We calculated the volume per atom, Debye temperature, shear modulus and elastic constant C44 of 11 crystals of space group I4/mmm with PET-MAD-S 1.6, using UPET 0.3.1. The results are listed below.

| crystal | volume per atom (Å³) | elastic Debye temperature (K) | shear modulus (GPa) | C44 (GPa) |
|---|---|---|---|---|
| SnPb2TeSe2 | 30.6 | 143.95 | 13.4 | 2 |
| Pb4CI4 | 32.0 | 114.18 | 9.1 | 7 |
| TaNb7 | 18.2 | 153.23 | 13.4 | 9 |
| Al3In | 18.3 | 222.88 | 13.4 | 19 |
| SrLaBi | 36.3 | 179.77 | 21.6 | 24 |
| Mg4PbS5 | 19.9 | 409.16 | 43.7 | 40 |
| LiHfGe | 17.2 | 343.73 | 60.4 | 54 |
| Ti2MoCN2 | 9.8 | 660.75 | 117.9 | 65 |
| TiNb2CN2 | 10.7 | 637.29 | 127.0 | 100 |
| TaAl3 | 15.6 | 506.35 | 103.5 | 107 |
| Hf3Nb2C5 | 11.9 | 581.61 | 177.7 | 142 |

SrLaBi has the largest volume per atom in the table, 36.3 Å³, and Ti2MoCN2 has the smallest volume per atom, 9.8 Å³. Crystals with a higher Debye temperature mostly have a smaller volume per atom.

SrLaBi and SnPb2TeSe2 run counter to this tendency. The Debye temperature of SrLaBi (179.77 K) exceeds that of SnPb2TeSe2 (143.95 K), whereas the volume per atom of SrLaBi (36.3 Å³) is larger than that of SnPb2TeSe2 (30.6 Å³). The mean volume per atom is 27.5 Å³ among the 3 crystals that contain lead and 17.2 Å³ among the rest.